## Calculated band gaps: crystals that contain boron

Calculated band gaps are given here for 9 crystals that contain boron. The method is optB88-vdW, and the program is VASP. The crystal structures had been relaxed beforehand with rev-vdW-DF2. Unlike the other columns, the mean atomic mass follows directly from the formula.

```
crystal    structure  mean atomic mass (u)  band gap (eV)
InBN2           P3m1                 38.41          0.000
GaB3As2N2       Pmm2                 35.00          0.322
Al3B5As8        Pmm2                 45.90          0.648
Al3B5P8         Pmm2                 23.92          0.763
BSbN2           P3m1                 40.15          0.772
B6PN5            R32                 13.82          1.836
AlBN2           P3m1                 16.45          1.989
ScBN2           P3m1                 20.95          2.321
Al3B5N8         Pmm2                 15.44          3.498
```

Where the band gap is larger, the mean atomic mass is usually lower. One exception is Al3B5As8. Its band gap of 0.648 eV exceeds the 0.000 eV of InBN2. Its mean atomic mass, 45.90 u, is nevertheless higher than the 38.41 u of InBN2.